## Band gap, electron affinity and ionisation energy for a set of films that contain oxygen

Here are 10 films that contain oxygen with their band gap, electron affinity and ionisation energy, all calculated with r2SCAN in GPAW. These values use structures that I first relax with PBEsol.

| crystal | crystal structure | film | band gap (eV) | electron affinity (eV) | ionisation energy (eV) |
|---|---|---|---|---|---|
| LuNbO4(110) | I4_1/amd | 5.0 Å | 4.26 | 3.482 | 7.74 |
| Ga2O3(0001) | R-3c | 9.0 Å | 3.64 | 3.659 | 7.30 |
| Y3GaO6(0001) | – | 10 Å, Ga at the surface | 4.50 | 2.185 | 6.68 |
| HfO2(001) | – | 8 Å, O at the surface | 4.67 | 2.891 | 7.56 |
| SiO2(001) | rutile | 8.1 Å | 3.41 | 3.720 | 7.13 |
| HfTiO4(100) | I-4m2 | 3.9 Å | 4.20 | 3.340 | 7.54 |
| Mg3Ge2O5(001) | – | 10 Å, Ge at the surface | 2.20 | 3.129 | 5.33 |
| TiSiO4(001) | P2/c | 8.9 Å | 2.06 | 4.147 | 6.21 |
| Lu2O3(10-11) | P-3m1 | 8.1 Å | 3.91 | 1.815 | 5.72 |
| Sr2Cd3O5(001) | – | 12 Å, Sr at the surface | 1.04 | 1.925 | 2.96 |

Sr2Cd3O5(001) has the smallest band gap, 1.04 eV, and HfO2(001) the largest, 4.67 eV. As a rule, though not a strict one, a crystal with a larger band gap also has a higher ionisation energy. Compare Y3GaO6(0001) with Ga2O3(0001). The band gap is 4.50 eV for Y3GaO6(0001) and 3.64 eV for Ga2O3(0001). The ionisation energy is 6.68 eV and 7.30 eV. So Y3GaO6(0001) has the larger band gap and yet the lower ionisation energy.